Table of mean nearest-neighbour distance and surface energy: films that contain antimony

For 14 films that contain antimony, mean nearest-neighbour distance and surface energy were calculated with PET-MAD-S 1.6, using UPET 0.3.1. The table gives the results.

| crystal | crystal structure | film | mean nearest-neighbour distance (Å) | surface energy (J/m²) |
|---|---|---|---|---|
| Ba4BiSb(100) | I4mm | 8.0 Å | 3.54 | 0.5 |
| ScSb(001) | rock salt | 11.8 Å | 2.90 | 0.6 |
| MgZrSb2(11-20) | R-3m | 6.0 Å | 2.89 | 1.0 |
| BaPtSb(11-20) | P-6m2 | 6.9 Å | 2.88 | 0.8 |
| GaIn2Sb3(010) | Imm2 | 6.8 Å | 2.74 | 0.5 |
| GaInSb2(11-20) | P3m1 | 6.7 Å | 2.68 | 0.5 |
| Y2CoAgSb2(11-20) | R3m | 6.8 Å | 2.68 | 1.1 |
| PdSbTe(001) | P2_13 | 6.6 Å | 2.66 | 0.4 |
| AlSb(11-20) | wurtzite | 10.9 Å | 2.65 | 0.6 |
| In5SbAs3P(11-20) | R3m | 6.5 Å | 2.62 | 0.6 |
| In3SbAsP(010) | Cm | 4.4 Å | 2.57 | 0.5 |
| AlInSbAs(11-20) | P3m1 | 19.7 Å | 2.55 | 0.5 |
| AlGaSbAs(11-20) | P3m1 | 6.3 Å | 2.49 | 0.6 |
| InBSbN(11-20) | R3m | 5.4 Å | 1.82 | 0.7 |

3.54 Å for Ba4BiSb(100) is the largest mean nearest-neighbour distance listed. The smallest is 1.82 Å, for InBSbN(11-20). Across these crystals, mean nearest-neighbour distance does not follow surface energy in any clear way.